Here are density and mean nearest-neighbour distance for 9 crystals of two elements. None of these are measured. They were calculated with PET-OMat-S+D3(BJ) in UPET 0.3.1. The mean atomic mass is not a calculated result. It follows from the formula.

| crystal | structure | density (g/cm³) | mean atomic mass (u) | mean nearest-neighbour distance (Å) |
|---|---|---|---|---|
| CaO | rock salt | 3.382 | 28.0 | 2.40 |
| Ge3N4 | Fd-3m | 6.481 | 39.1 | 1.93 |
| ZrO2 | P4_2/nmc | 6.032 | 41.1 | 2.08 |
| NiCl2 | R-3m | 3.704 | 43.2 | 2.38 |
| Y2O3 | P6/mmm | 4.064 | 45.2 | 2.29 |
| MoSi2 | P6_222 | 6.441 | 50.7 | 2.53 |
| SrCl2 | Pnnm | 2.651 | 52.8 | 2.88 |
| SnS2 | Fd-3m | 4.402 | 60.9 | 2.58 |
| HgS | R3m | 7.438 | 116.3 | 2.56 |

- Mean atomic mass and mean nearest-neighbour distance tend to go together. Where the mean atomic mass is higher, the mean nearest-neighbour distance is usually larger too.
- ZrO2 and CaO are one exception. The mean atomic mass of ZrO2 is higher (41.1 u against 28.0 u). But its mean nearest-neighbour distance is smaller (2.08 Å against 2.40 Å).
- The mean nearest-neighbour distance ranges from 1.93 Å for Ge3N4 to 2.88 Å for SrCl2.